**Ionisation energy, surface energy and mean nearest-neighbour distance of selected films that contain gallium**

Below, 16 films that contain gallium with their ionisation energy, surface energy and mean nearest-neighbour distance, each value calculated at the LDA level in the unnamed plane-wave code.

```
crystal            crystal structure    film  ionisation energy (eV)  surface energy (J/m²)  mean nearest-neighbour distance (Å)
Ga2BiAs(11-20)                   R3m  10.5 Å                   4.553                    0.5                                2.494
AlGaBiAs(11-20)                  R3m  10.5 Å                   4.661                    0.5                                2.503
GaSb(11-20)                 wurtzite   8.5 Å                   4.964                    0.6                                2.596
Al2GaInN4(100)                   I-4  11.3 Å                   4.965                    2.8                                1.866
GaIn3Te4(100)                  I-42m   8.2 Å                   5.089                    0.3                                2.814
Ga2In3As2P3(010)                Imm2   6.1 Å                   5.120                    0.8                                2.449
GaInSbAs(11-20)                  R3m   4.3 Å                   5.215                    0.4                                2.495
GaCuO2(10-10)               P6_3/mmc  12.7 Å                   5.342                    1.0                                1.846
Ga3AsP2(11-20)                  P3m1   7.7 Å                   5.368                    0.9                                2.328
Al2Ga2As3P(11-20)                R3m   9.8 Å                   5.394                    0.9                                2.379
Ga5AsP2N2(11-20)                 R3m   7.2 Å                   5.435                    0.5                                2.067
Ga2AsP(11-20)                    R3m   3.9 Å                   5.547                    0.7                                2.300
GaAlP2(11-20)                   P3m1   7.6 Å                   5.848                    0.9                                2.303
Al2GaP3(11-20)                  P3m1   3.8 Å                   6.039                    0.9                                2.270
InGaZnO4(11-20)                  R3m   6.6 Å                   6.596                    1.3                                1.912
Ga2O3(001)                      C2/m  22.3 Å                   7.065                    1.5                                1.836
```

Of all entries, Ga2O3(001) has the highest ionisation energy, at 7.065 eV. Ga2BiAs(11-20) has the lowest, at 4.553 eV. Crystals with a larger mean nearest-neighbour distance tend to have a lower ionisation energy, though not without exceptions. Al2Ga2As3P(11-20) goes against this: its mean nearest-neighbour distance is larger than that of Al2GaInN4(100) (2.379 Å against 1.866 Å), yet its ionisation energy is higher (5.394 eV against 4.965 eV). GaCuO2(10-10) and Ga2O3(001) have nearly the same mean nearest-neighbour distance (1.846 Å and 1.836 Å) but clearly different ionisation energy (5.342 eV and 7.065 eV).